### Computed change in volume per atom, distance to the site's neighbours and maximum atomic spin moment of selected point defects in crystals that contain indium

The change in volume per atom, distance to the site's neighbours and maximum atomic spin moment of 7 point defects in crystals that contain indium were obtained from PBEsol calculations performed with the unnamed code and are collected in the table.

```
crystal     crystal structure                      defect  change in volume (%)  mean distance to neighbours (Å)  max. spin moment of an atom (μB)
Ba2In2O5                 Ima2   P-doped, cell of 36 atoms                  3.56                             2.46                               0.4
MnInO3               P6_3/mmc  Cd-doped, cell of 30 atoms                  2.86                             2.18                               3.0
MnInPd2Rh2                 Pm                    12.5% Au                  0.75                             2.77                               3.5
ScInSi2O7                  C2  Sn-doped, cell of 44 atoms                  0.58                             2.25                               0.2
InCuO2                   R-3m  Zn-doped, cell of 28 atoms                 -2.33                             2.13                               0.1
In2Ge2O7                 C2/m   B-doped, cell of 33 atoms                 -4.10                             1.49                               0.4
In2O3                    R-3c                      25% Cu                 -6.69                             2.03                               0.9
```

Among the crystals listed, the change in volume per atom is largest for P-doped Ba2In2O5, at 3.56 %, and smallest for In2O3 with 25% Cu, at -6.69 %. A tendency is observed for the distance to the site's neighbours to be larger where the change in volume per atom is larger. P-doped Ba2In2O5 goes against this: its change in volume per atom is larger than that of MnInPd2Rh2 with 12.5% Au (3.56 % against 0.75 %), yet its distance to the site's neighbours is smaller (2.46 Å against 2.77 Å).